SevenNet-l3i5 calculations with SevenNet 0.13.0 were performed for 11 crystals that contain mercury, and the resulting density and volume per atom are given in the table. The mean atomic mass column is determined by the formula of each crystal, not by the calculations.

\begin{tabular}{lrrr}
\hline
crystal & density (g/cm³) & volume per atom (Å³) & mean atomic mass (u) \\
\hline
Hg6Se5S (R3) & 7.46 & 30.24 & 135.87 \\
Mg4Hg2TeSe5 (P3m1) & 4.81 & 29.35 & 85.07 \\
MgCd2Cu2HgO6 (Cm) & 6.44 & 14.46 & 56.07 \\
Mg3CdHg2Te6 (Pm) & 5.22 & 35.84 & 112.68 \\
MgZnHgSe3 (P3m1) & 6.74 & 21.66 & 87.86 \\
HgZnTe2 (P-4m2) & 6.55 & 33.04 & 130.29 \\
Zn2CdHg3O6 (P3m1) & 8.08 & 16.11 & 78.41 \\
Mg2Zn2HgTe5 (R3m) & 5.12 & 33.03 & 101.80 \\
Al2CuHgO4 (P-6m2) & 6.83 & 11.62 & 47.76 \\
GaCuHg2S4 (I-4) & 6.04 & 22.78 & 82.84 \\
CdHgS2 (R3m) & 5.86 & 26.70 & 94.28 \\
\hline
\end{tabular}

A broad positive correlation between mean atomic mass and volume per atom is observed, with a higher mean atomic mass mostly going together with a larger volume per atom. An exception is provided by Hg6Se5S and Mg3CdHg2Te6: Hg6Se5S has the higher mean atomic mass (135.87 u against 112.68 u), yet its volume per atom is smaller (30.24 Å³ against 35.84 Å³). For the 3 crystals that contain oxygen, the volume per atom averages 14.06 Å³, against 29.08 Å³ for all other entries.